For this numerical experiment the band gaps of 12 crystals that contain oxygen were calculated with r2SCAN+D3(BJ), using VASP, and the results are collected in the following table. The geometries entering the calculations had been obtained earlier by relaxation with PBEsol. The column giving the mean atomic mass is determined by the formula of each crystal rather than by the calculations.

```
crystal	structure	mean atomic mass (u)	band gap (eV)
In2O	Pn-3m	82	0.00
Ag3O4	P2_1/c	55	0.00
Zn3CdO4	P3m1	47	0.57
CdSnO3	R32	56	1.05
BaSnO3	cubic perovskite	61	1.52
MgZn2O3	I-4m2	34	1.95
MgZnO2	P3m1	30	2.29
MgZnO2	C2	30	2.44
CdCO3	R-3c	34	3.47
SiGeO4	Cmmm	27	3.85
SiO2	P6_422	20	6.12
SiO2	Fddd	20	6.31
```

For the 3 crystals that contain silicon, the mean band gap is 5.43 eV, and for all other crystals in the table it is 1.48 eV. As a rule, though not without exceptions, the crystals with a larger band gap are those with a lower mean atomic mass. An exception to the trend appears when BaSnO3 is compared with Ag3O4. The band gap of BaSnO3, 1.52 eV, is larger than that of Ag3O4, 0.00 eV, and still its mean atomic mass is higher, 61 u against 55 u.